**Computed change in volume per atom and density of states near the Fermi level for a set of point defects in crystals that contain nitrogen**

With VASP, the change in volume per atom and density of states near the Fermi level were computed at the PBEsol level for 11 point defects in crystals that contain nitrogen, which are collected in the following table.

| crystal | crystal structure | defect | change in volume (%) | DOS within 0.4 eV of the Fermi level (states/eV per atom) |
|---|---|---|---|---|
| FeN | I-4m2 | 25% Se, +2.4% biaxial strain in the (001) plane | 13.489 | 0.862 |
| WN | WC type | 5.56% O, +0.8% biaxial strain in the (0001) plane | 1.025 | 0.447 |
| Nb4CN3 | Cmmm | 8.33% B | 0.916 | 0.394 |
| ScN | rock salt | In-doped, cell of 32 atoms | 0.841 | 0.029 |
| ZrHf5N6 | P2/m | 8.33% C | 0.674 | 0.283 |
| W2Mo3N5 | P-6m2 | 12.5% Hf | 0.613 | 0.503 |
| ZrTi2N3 | Immm | 25% Mn | 0.517 | 0.469 |
| Ti2CN | R-3m | Mo-doped, cell of 28 atoms | 0.272 | 0.311 |
| ZrTiN2 | P4/mmm | 12.5% Hf | -0.301 | 0.398 |
| Hf3TiN4 | Pmmm | W-doped, cell of 32 atoms | -0.926 | 0.339 |
| Zr2TiN3 | P2/m | 25% Nb | -2.197 | 0.396 |

In this table, the change in volume per atom does not follow the density of states near the Fermi level in any clear way.